**Gallium-doped crystals and their calculated distance to the site's neighbours and density of states near the Fermi level**

For each of 8 gallium-doped crystals, the workflow calculated the distance to the site's neighbours and density of states near the Fermi level with r2SCAN+D3(BJ), using the unnamed code. The results are collected in the following table.

| crystal | crystal structure | defect | mean distance to neighbours (Å) | DOS within 0.4 eV of the Fermi level (states/eV per atom) |
|---|---|---|---|---|
| Nb3In | Pm-3n | Ga-doped, cell of 32 atoms | 2.87 | 1.208 |
| Ru | hcp | Ga-doped, cell of 36 atoms | 2.70 | 0.794 |
| TiTe2 | CdI2 type | Ga-doped, cell of 27 atoms | 2.80 | 0.452 |
| Nb2WMoS8 | Pmm2 | Ga-doped, cell of 48 atoms | 2.49 | 0.371 |
| TiNbAl6 | C2/m | Ga-doped, cell of 24 atoms | 2.80 | 0.296 |
| Al3Ru2 | I4/mmm | Ga-doped, cell of 45 atoms | 2.76 | 0.279 |
| Ru2B3 | P6_3/mmc | Ga-doped, cell of 40 atoms | 2.32 | 0.222 |
| Nb2PdSe2S4 | C2/m | Ga-doped, cell of 45 atoms | 2.41 | 0.152 |

The two properties tend to move together: where the density of states near the Fermi level is higher, the distance to the site's neighbours is usually larger too. The comparison between Ga-doped Ru and Ga-doped TiNbAl6 departs from this pattern, since Ga-doped Ru has the higher density of states near the Fermi level, 0.794 states/eV per atom against 0.296 states/eV per atom, while its distance to the site's neighbours is smaller, 2.70 Å against 2.80 Å. Of the crystals in the table, Ga-doped Nb3In has the largest distance to the site's neighbours, at 2.87 Å, and Ga-doped Ru2B3 the smallest distance to the site's neighbours, at 2.32 Å.